I ran 9 crystals of space group P4/nmm that contain bismuth through GPAW at the PBE level. The table gives their lattice parameter a and band gap.

```
crystal   a (Å)  band gap (eV)
CsMnBi    4.838          0.522
KMnBi     4.705          0.565
RbMnBi    4.789          0.435
BaZnBiF   4.573          0.000
CuBiSeO   3.949          0.281
ZrInCuBi  4.168          0.000
Bi        4.610          0.000
KMgBi     4.933          0.460
NaMnBi    4.487          0.389
```

Of all these crystals, KMgBi has the largest lattice parameter a and CuBiSeO the smallest. The values are 4.933 Å and 3.949 Å. There is a rough trend. A larger lattice parameter a mostly comes with a larger band gap. BaZnBiF and CuBiSeO go against this. BaZnBiF has the larger lattice parameter a of the two (4.573 Å against 3.949 Å), but its band gap is smaller: 0.000 eV against 0.281 eV. In NaMnBi 4.487 Å, KMnBi 4.705 Å, RbMnBi 4.789 Å, CsMnBi 4.838 Å, one element is replaced by the next one down its group. Each step raises the lattice parameter a.

Not all of these crystals may be possible to make. The calculations do not show that, and some exist only on paper.